### Table of work function and density of states near the Fermi level for films with (111) faces

The following table holds calculated values. It gives the work function and density of states near the Fermi level for 11 films with (111) faces. The calculations used LDA in GPAW 26.7.0. All structures had already been relaxed with PBE. This is a different method from the one used for the values.

| crystal | crystal structure | film | work function (eV) | DOS within 0.2 eV of the Fermi level (states/eV per atom) |
|---|---|---|---|---|
| Ni(111) | fcc | 12.2 Å | 5.449 | 1.9 |
| Tl2WCl6(111) | Fm-3m | 17.4 Å | 4.700 | 1.2 |
| FeW3(111) | – | 7 Å, Fe at the surface | 4.671 | 1.1 |
| W(111) | – | 7 Å, W at the surface | 4.559 | 0.9 |
| AuW3(111) | – | 7 Å, Au at the surface | 5.118 | 0.9 |
| Co(111) | fcc | 4.1 Å | 5.335 | 0.8 |
| Li3In2Ag3(111) | – | 10 Å, Li at the surface | 3.730 | 0.6 |
| CoSi2(111) | fluorite | 18.6 Å | 5.286 | 0.5 |
| Cu3Pd(111) | Cu3Au type | 4.3 Å | 5.268 | 0.4 |
| Au(111) | bcc | 8.6 Å | 5.091 | 0.4 |
| Ag(111) | fcc | 16.8 Å | 4.928 | 0.3 |

Knowing the density of states near the Fermi level of a crystal here says little about its work function. The highest density of states near the Fermi level belongs to Ni(111). The lowest density of states near the Fermi level belongs to Ag(111).